In VASP, with HSE06, the band gaps were calculated for 11 crystals of space group I4/mmm, and the table reports the results. Before these calculations, all structures were relaxed with PBE. The mean atomic mass is not a calculated result but follows from the formula. Some of these crystals exist only on paper, and calculations like these do not tell whether all of them can be made.

```
crystal        band gap (eV)  mean atomic mass (u)
Ba4ZrHfSn2O12           3.53                  62.4
Cs2HgPdI6               1.68                 133.4
Cs2InCuBr6              1.53                  92.4
K2ReI4Cl2               1.96                  93.7
Sr3Hf2O7                5.17                  61.0
RbAgO                   2.76                  69.8
Ag4AsI                  0.00                 105.6
BaSr2Hf4PbO12           4.69                  71.3
Ba4ZrTiSn2O12           3.35                  55.9
Ba2PbO4                 2.33                  78.0
Li4AgCl5                3.32                  31.3
```

The largest band gap in the table belongs to Sr3Hf2O7 (5.17 eV), the smallest to Ag4AsI (0.00 eV). The band gap and the mean atomic mass tend to move in opposite directions: crystals with a larger band gap mostly show a lower mean atomic mass. The tendency does not hold for BaSr2Hf4PbO12 and Li4AgCl5. Of the two, BaSr2Hf4PbO12 has the larger band gap (4.69 eV against 3.32 eV), while its mean atomic mass is higher: 71.3 u against 31.3 u. Of the entries, 3 contain hafnium, and their mean band gap is 4.46 eV, compared with 2.12 eV for the remaining crystals.